Summary of computed defect formation energy and density of states near the Fermi level for point defects in crystals that contain aluminium

Listed below are the defect formation energy and density of states near the Fermi level of 15 point defects in crystals that contain aluminium, each computed at the PBEsol level with VASP 6.6.1.

```
crystal     crystal structure                                                             defect  defect formation energy (eV)  DOS within 0.4 eV of the Fermi level (states/eV per atom)
AlBSb2                    R3m                                 B-on-Al antisite, cell of 28 atoms                           0.8                                                       0.07
AlPt                    P2_13                                   B interstitial, cell of 33 atoms                           2.7                                                       0.19
Zr2HfAlC4                Pmmm          C vacancy (next to 2 Al, 2 Hf and 2 Zr), cell of 31 atoms                          -1.2                                                       0.24
TiNbAl12W2             I4/mmm    Al vacancy (next to 8 Al, 1 Nb, 1 Ti and 2 W), cell of 31 atoms                           1.9                                                       0.32
AlAg                     P3m1                         Ag vacancy (site 3 of 4), cell of 31 atoms                           0.8                                                       0.34
Al7Ga                    Cmmm                Ga-on-Al antisite (next to 12 Al), cell of 32 atoms                           0.1                                                       0.39
Al4CuIr                  I422                                Cu-on-Ir antisite, cell of 24 atoms                           1.6                                                       0.39
Al2GaAs3                 C2/m                                As-on-Ga antisite, cell of 30 atoms                           0.3                                                       0.42
Al3CoCuIr                P4mm  Co-on-Al antisite (next to 6 Al, 4 Co and 4 Ir), cell of 24 atoms                           2.0                                                       0.44
Zr4Al2CN                P-3m1                                        N vacancy, cell of 31 atoms                           4.9                                                       0.51
Al3CoAg2                 P3m1         Ag vacancy (next to 6 Ag, 3 Al and 3 Co), cell of 23 atoms                           1.0                                                       0.58
Al4Co3Ru               P4/mmm                 Co-on-Al antisite (14-fold site), cell of 32 atoms                           2.0                                                       0.61
TiAl2                    Cmcm               Al vacancy (next to 8 Al and 4 Ti), cell of 35 atoms                           1.8                                                       0.74
Ti2AlCu                  Pmmm                                Al-on-Cu antisite, cell of 32 atoms                          -0.7                                                       0.91
Zr3Ti2Al                  R32                                Ti-on-Zr antisite, cell of 24 atoms                          -0.1                                                       1.21
```

The highest defect formation energy in the set belonged to the N vacancy in Zr4Al2CN, at 4.9 eV, while the C vacancy in Zr2HfAlC4 had the lowest defect formation energy, at -1.2 eV. Within this table, the density of states near the Fermi level could not be predicted from the defect formation energy.